## Effective electron mass, Poisson's ratio, bulk modulus and shear modulus computed for crystals that contain aluminium

For 9 crystals that contain aluminium, the table reports effective electron mass, Poisson's ratio, bulk modulus and shear modulus as obtained from calculations with r2SCAN+rVV10. These calculations were carried out in the unnamed plane-wave code.

```
crystal,electron mass (mₑ),Poisson's ratio,bulk modulus (GPa),shear modulus (GPa)
YScAl2O6 (R3),0.848,0.2903,195.63,95.36
CaHfAl2O6 (P4/mmm),0.588,0.2232,223.97,152.06
HfAl2PbO6 (P4/mmm),0.546,0.2412,220.35,137.85
HfAl2SnO6 (P4/mmm),0.533,0.2446,219.30,134.99
YAlInN3 (P3m1),0.468,0.2881,199.25,98.32
TaAlPb2O6 (Fm-3m),0.278,0.2751,196.90,104.17
AlGaSbAs (R3m),0.228,0.2505,65.32,39.10
Al2Ga3InN6 (P31m),0.220,0.2668,193.97,107.11
AlInS3 (R3c),0.171,0.3044,93.58,42.09
```

Crystals with a higher bulk modulus tend to have a larger effective electron mass. HfAl2SnO6 runs against this tendency when compared with YScAl2O6. Its bulk modulus is higher, with 219.30 GPa as opposed to 195.63 GPa. Its effective electron mass, however, is smaller, with 0.533 mₑ as opposed to 0.848 mₑ.